# Minimum optical phonon frequency and elastic constant C33 of crystals that contain calcium from calculation

For 9 crystals that contain calcium, the minimum optical phonon frequency and elastic constant C33 listed here were calculated with SevenNet-l3i5, using SevenNet. Only the mean atomic mass was not calculated, since it follows directly from the formula.

| crystal | structure | min. optical phonon at Γ (cm⁻¹) | mean atomic mass (u) | C33 (GPa) |
|---|---|---|---|---|
| CaMg2HgSe4 | R3m | 13.2 | 75.6 | 96.14 |
| CaZn2Ga2 | P4/nmm | 34.2 | 62.1 | 89.74 |
| CaRuSeO2 | P4/mmm | -155.0 | 50.4 | 137.50 |
| BaCa4Si3 | P4/mmm | 49.8 | 47.7 | 56.84 |
| BaCaRu2O6 | P4/mmm | -94.1 | 47.6 | 182.29 |
| CaFe2PbO6 | P4/mmm | -86.7 | 45.5 | 187.32 |
| SrCaCu2O4 | P4/mmm | 105.3 | 39.8 | 169.68 |
| SrCa2F6 | P-3m1 | 89.8 | 31.3 | 118.67 |
| Ca2TiVO6 | P4/mmm | -107.7 | 27.5 | 264.38 |

With 264.38 GPa, Ca2TiVO6 has the highest elastic constant C33 in the table, and BaCa4Si3 has the lowest, at 56.84 GPa. Broadly, the mean atomic mass and the elastic constant C33 move in opposite directions, with some exceptions. An exception appears with BaCaRu2O6 and SrCa2F6. Although BaCaRu2O6 has the higher mean atomic mass (47.6 u against 31.3 u), its elastic constant C33 of 182.29 GPa is higher than the 118.67 GPa of SrCa2F6. Negative values in the phonon table are the conventional way of listing imaginary frequencies. Where they occur, the structure is not stable in the form given.